**Computed density, Fermi velocity, density of states near the Fermi level and mean nearest-neighbour distance for a set of crystals of two elements**

Listed below are the density, Fermi velocity, density of states near the Fermi level and mean nearest-neighbour distance of 13 crystals of two elements, as calculated using revPBE and the GPAW 26.7.0 code.

```json
[
  {"crystal": "Pt2Si", "structure": "I4/mmm", "density (g/cm³)": 14.4, "mean Fermi velocity (×10⁵ m/s)": 10.4, "DOS within 0.2 eV of the Fermi level (states/eV per atom)": 0.26, "mean nearest-neighbour distance (Å)": 2.5033},
  {"crystal": "NbW2", "structure": "I4/mmm", "density (g/cm³)": 15.2, "mean Fermi velocity (×10⁵ m/s)": 7.8, "DOS within 0.2 eV of the Fermi level (states/eV per atom)": 0.40, "mean nearest-neighbour distance (Å)": 2.7774},
  {"crystal": "NbSi", "structure": "Cmmm", "density (g/cm³)": 6.3, "mean Fermi velocity (×10⁵ m/s)": 7.0, "DOS within 0.2 eV of the Fermi level (states/eV per atom)": 0.53, "mean nearest-neighbour distance (Å)": 2.6082},
  {"crystal": "NiSi2", "structure": "fluorite", "density (g/cm³)": 4.7, "mean Fermi velocity (×10⁵ m/s)": 6.8, "DOS within 0.2 eV of the Fermi level (states/eV per atom)": 0.31, "mean nearest-neighbour distance (Å)": 2.3702},
  {"crystal": "ScC2", "structure": "P6/mmm", "density (g/cm³)": 4.5, "mean Fermi velocity (×10⁵ m/s)": 6.3, "DOS within 0.2 eV of the Fermi level (states/eV per atom)": 0.35, "mean nearest-neighbour distance (Å)": 1.9031},
  {"crystal": "ScBi", "structure": "rock salt", "density (g/cm³)": 7.5, "mean Fermi velocity (×10⁵ m/s)": 5.9, "DOS within 0.2 eV of the Fermi level (states/eV per atom)": 0.20, "mean nearest-neighbour distance (Å)": 3.0357},
  {"crystal": "VN", "structure": "rock salt", "density (g/cm³)": 6.0, "mean Fermi velocity (×10⁵ m/s)": 4.2, "DOS within 0.2 eV of the Fermi level (states/eV per atom)": 0.88, "mean nearest-neighbour distance (Å)": 2.0748},
  {"crystal": "NiRu", "structure": "P4/mmm", "density (g/cm³)": 10.6, "mean Fermi velocity (×10⁵ m/s)": 3.5, "DOS within 0.2 eV of the Fermi level (states/eV per atom)": 1.46, "mean nearest-neighbour distance (Å)": 2.6065},
  {"crystal": "VAl", "structure": "WC type", "density (g/cm³)": 4.4, "mean Fermi velocity (×10⁵ m/s)": 3.5, "DOS within 0.2 eV of the Fermi level (states/eV per atom)": 0.71, "mean nearest-neighbour distance (Å)": 2.7379},
  {"crystal": "Fe3Pt", "structure": "Cu3Au type", "density (g/cm³)": 11.2, "mean Fermi velocity (×10⁵ m/s)": 3.0, "DOS within 0.2 eV of the Fermi level (states/eV per atom)": 1.12, "mean nearest-neighbour distance (Å)": 2.6668},
  {"crystal": "Zr3Ag", "structure": "Cu3Au type", "density (g/cm³)": 7.3, "mean Fermi velocity (×10⁵ m/s)": 2.6, "DOS within 0.2 eV of the Fermi level (states/eV per atom)": 1.41, "mean nearest-neighbour distance (Å)": 3.1317},
  {"crystal": "TaNi3", "structure": "Fm-3m", "density (g/cm³)": 11.6, "mean Fermi velocity (×10⁵ m/s)": 2.5, "DOS within 0.2 eV of the Fermi level (states/eV per atom)": 1.16, "mean nearest-neighbour distance (Å)": 2.5510},
  {"crystal": "Ti2Ni", "structure": "antifluorite", "density (g/cm³)": 5.0, "mean Fermi velocity (×10⁵ m/s)": 1.8, "DOS within 0.2 eV of the Fermi level (states/eV per atom)": 1.86, "mean nearest-neighbour distance (Å)": 2.5465}
]
```

The data indicate an inverse tendency: where the density of states near the Fermi level is higher, the Fermi velocity is mostly lower. An exception is NbW2: its density of states near the Fermi level (0.40 states/eV per atom) is higher than that of ScBi (0.20 states/eV per atom), yet its Fermi velocity (7.8 ×10⁵ m/s) is higher than that of ScBi (5.9 ×10⁵ m/s). The density of states near the Fermi level ranges from 0.20 states/eV per atom for ScBi to 1.86 states/eV per atom for Ti2Ni. The 3 crystals that contain silicon have a mean density of states near the Fermi level of 0.37 states/eV per atom, compared with 0.95 states/eV per atom for the remainder.